**Computed Poisson's ratio and elastic constant C12 for crystals of space group P6_3/mmc**

The table below lists the Poisson's ratio and elastic constant C12 of 8 crystals of space group P6_3/mmc, which I calculated with MACE-MPA-0+D3(BJ) in MACE 0.3.16.

| crystal | Poisson's ratio | C12 (GPa) |
|---|---|---|
| Cs3AgO | 0.20 | 6.7 |
| InS | 0.24 | 30.3 |
| ScAlO3 | 0.28 | 148.8 |
| InTe | 0.28 | 20.2 |
| InSe | 0.29 | 26.2 |
| RbNiCl3 | 0.30 | 12.7 |
| RbZnCl3 | 0.36 | 14.9 |
| NaAgCO3 | 0.38 | 73.6 |

Of the crystals in the table, NaAgCO3 has the highest Poisson's ratio (0.38) and Cs3AgO the lowest (0.20). The Poisson's ratio and the elastic constant C12 do not appear to be related in any clear way here. The Poisson's ratio shows no steady trend as one element is replaced by the next member of its group (InS 0.24, InSe 0.29, InTe 0.28).